For 9 films with (10-11) faces, the work function and mean nearest-neighbour distance were calculated with r2SCAN, using VASP, and are collected in the table below.

| crystal | crystal structure | film | work function (eV) | mean nearest-neighbour distance (Å) |
|---|---|---|---|---|
| LaAu2(10-11) | P6/mmm | 13.5 Å | 3.2 | 2.8837 |
| BaSi2(10-11) | P6/mmm | 14.5 Å | 3.1 | 2.7035 |
| Al(10-11) | R-3m | 5.8 Å | 4.3 | 2.5756 |
| Y2C(10-11) | R-3m | 15.2 Å | 2.8 | 2.4255 |
| Hf2SeN2(10-11) | P-3m1 | 8.4 Å | 3.2 | 2.1877 |
| HfVB4(10-11) | – | 8 Å, Hf at the surface | 3.7 | 1.8861 |
| TiVB4(10-11) | – | 8 Å, Ti at the surface | 4.4 | 1.8785 |
| VB2(10-11) | – | 8 Å, V at the surface | 4.6 | 1.8714 |
| B(10-11) | R-3m | 8.0 Å | 4.8 | 1.6882 |

The mean nearest-neighbour distance ranges from 1.6882 Å for B(10-11) to 2.8837 Å for LaAu2(10-11). Crystals with a larger work function tend to have a smaller mean nearest-neighbour distance, though not without exception. Not every pair follows the tendency. LaAu2(10-11) has the larger work function (3.2 eV, compared with 2.8 eV for Y2C(10-11)), yet its mean nearest-neighbour distance is larger (2.8837 Å, compared with 2.4255 Å).